### Calculated change in volume per atom and maximum atomic spin moment for point defects in crystals that contain arsenic

Calculations with PBE in the unnamed code were carried out for 14 point defects in crystals that contain arsenic, and the resulting change in volume per atom and maximum atomic spin moment are tabulated below.

```
crystal        crystal structure                      defect  change in volume (%)  max. spin moment of an atom (μB)
AlAs                 zinc blende  Eu-doped, cell of 54 atoms                  1.92                              6.47
Fe2PbAs2H2O10               C2/m                    16.7% Pt                  0.80                              3.72
CrNiAs                     P-62m  Ga-doped, cell of 27 atoms                 −0.11                              2.88
Mn2AlAs                     P2_1                      25% Si                 −1.62                              2.26
Fe4AsP                      P4mm                      25% Zn                 −1.81                              2.17
CaCoAgAs2                  I-4m2  Pd-doped, cell of 30 atoms                  1.00                              1.24
Ga5InAsP5                   P3m1                       5% Ti                  0.42                              0.64
Cu2As2O7                      C2                      25% Ag                  2.20                              0.58
AlTlAsP                      R3m  Ti-doped, cell of 32 atoms                 −1.45                              0.50
FeReAs                     P-62m   P-doped, cell of 27 atoms                 −1.05                              0.35
Mg2As2O7                    C2/m  Si-doped, cell of 33 atoms                 −1.07                              0.32
K2GeAs2                     Ibam  Sn-doped, cell of 30 atoms                  2.13                              0.16
Cs6InAs3                  P2_1/m  Cd-doped, cell of 40 atoms                 −0.10                              0.16
Ca2Mg4AsN3                    Cm  La-doped, cell of 30 atoms                  4.88                              0.05
```

No systematic connection between the maximum atomic spin moment and the change in volume per atom can be made out from the values listed.